Calculated electron affinity, band gap and ionisation energy of films with (110) faces that contain oxygen

The table lists the electron affinity, band gap and ionisation energy of 9 films with (110) faces that contain oxygen, calculated with PBEsol in Quantum ESPRESSO.

```
crystal         crystal structure                    film  electron affinity (eV)  band gap (eV)  ionisation energy (eV)
Ba2CaMoO6(110)              Fm-3m                  11.8 Å                     2.9          2.077                    4.98
Be3Te2O(110)                    –  12 Å, O at the surface                     3.9          0.644                    4.59
SiCO4(110)                 C222_1                  13.3 Å                     5.7          2.884                    8.61
GaAgO2(110)                 I-42d                   7.2 Å                     5.4          0.729                    6.13
Li2GeO3(110)               Cmc2_1                   9.5 Å                     2.5          3.513                    6.01
TiO2(110)                       –  12 Å, O at the surface                     4.5          2.271                    6.81
Ba2YNbO6(110)                   –   9 Å, O at the surface                     3.0          2.384                    5.35
HfSiO4(110)              I4_1/amd                  11.6 Å                     3.3          4.604                    7.93
Al2O3(110)                   C2/m                   5.7 Å                     3.4          3.917                    7.32
```

The band gap ranges from 0.644 eV for Be3Te2O(110) to 4.604 eV for HfSiO4(110). Where the band gap is larger, the ionisation energy is usually higher too. Compare Li2GeO3(110) and TiO2(110): the band gap is 3.513 eV for Li2GeO3(110) and 2.271 eV for TiO2(110), yet the ionisation energy of Li2GeO3(110), 6.01 eV, is lower than that of TiO2(110), 6.81 eV.